## Calculated maximum gap near the Fermi level and defect formation energy of point defects in crystals that contain caesium

The maximum gap near the Fermi level and defect formation energy of 6 point defects in crystals that contain caesium are shown below. They were computed with VASP 6.6.1 at the PBE level.

```json
[
  {"crystal": "Cs2HfI6", "crystal structure": "Fm-3m", "defect": "Cs vacancy, cell of 35 atoms", "max. gap near the Fermi level (eV)": 2.20, "defect formation energy (eV)": 4.0},
  {"crystal": "Cs2CdHgF6", "crystal structure": "Fm-3m", "defect": "F vacancy, cell of 29 atoms", "max. gap near the Fermi level (eV)": 1.22, "defect formation energy (eV)": 3.5},
  {"crystal": "CsHgF3", "crystal structure": "P4/mmm", "defect": "H interstitial, +2% biaxial strain in the (001) plane, cell of 31 atoms", "max. gap near the Fermi level (eV)": 0.64, "defect formation energy (eV)": 2.6},
  {"crystal": "CsGaS2", "crystal structure": "C2/c", "defect": "S vacancy, cell of 31 atoms", "max. gap near the Fermi level (eV)": 2.22, "defect formation energy (eV)": 2.3},
  {"crystal": "CsKBr2", "crystal structure": "R-3m", "defect": "O interstitial, cell of 29 atoms", "max. gap near the Fermi level (eV)": 2.72, "defect formation energy (eV)": 0.9},
  {"crystal": "CsNaH2O2", "crystal structure": "Pm", "defect": "Na interstitial, cell of 49 atoms", "max. gap near the Fermi level (eV)": 2.26, "defect formation energy (eV)": 0.5}
]
```

The lowest defect formation energy is found for the Na interstitial in CsNaH2O2, with 0.5 eV. The highest is found for the Cs vacancy in Cs2HfI6, with 4.0 eV. Most crystals with a larger maximum gap near the Fermi level show a lower defect formation energy. Compare the Cs vacancy in Cs2HfI6 and the H interstitial in CsHgF3. The maximum gap near the Fermi level is 2.20 eV for the Cs vacancy in Cs2HfI6 and 0.64 eV for the H interstitial in CsHgF3. The defect formation energy is 4.0 eV for the Cs vacancy in Cs2HfI6 and 2.6 eV for the H interstitial in CsHgF3. So the Cs vacancy in Cs2HfI6 has the larger maximum gap near the Fermi level but the higher defect formation energy. The maximum gap near the Fermi level is almost equal for the S vacancy in CsGaS2 (2.22 eV) and the Na interstitial in CsNaH2O2 (2.26 eV). The defect formation energy is not: 2.3 eV against 0.5 eV.

All defects here are neutral, and their energies refer to atoms exchanged with the pure elements.